Computed band gaps of selected crystals of 5 elements

This table holds calculated band gaps for 8 crystals of 5 elements. The calculations were done in VASP at the r2SCAN level. Unlike the other columns, the mean atomic mass is taken from the formula, not from the calculations.

| crystal | structure | band gap (eV) | mean atomic mass (u) |
|---|---|---|---|
| MgZnAl2Ga2O8 | Imm2 | 4.3 | 29.4 |
| KLaMgMoO6 | F-43m | 2.3 | 39.4 |
| Cs2CdSeSO6 | R3m | 3.8 | 53.2 |
| Al2Ga3SbAs3N3 | P31m | 0.0 | 54.3 |
| AlGa3SbAsP2 | Pm | 0.6 | 61.8 |
| Ta3Nb4VC5N3 | Cm | 0.0 | 66.7 |
| Ti2WMoCN | Imm2 | 0.0 | 66.9 |
| TaNbWMoN4 | Pmm2 | 0.0 | 76.2 |

Averaged over the 3 crystals that contain oxygen, the band gap is 3.5 eV. The remaining crystals give a mean of 0.1 eV. Crystals with a larger band gap mostly have a lower mean atomic mass. One exception is Cs2CdSeSO6. Its band gap is larger than that of KLaMgMoO6 (3.8 eV against 2.3 eV), and still its mean atomic mass, at 53.2 u, is higher than that of KLaMgMoO6, at 39.4 u.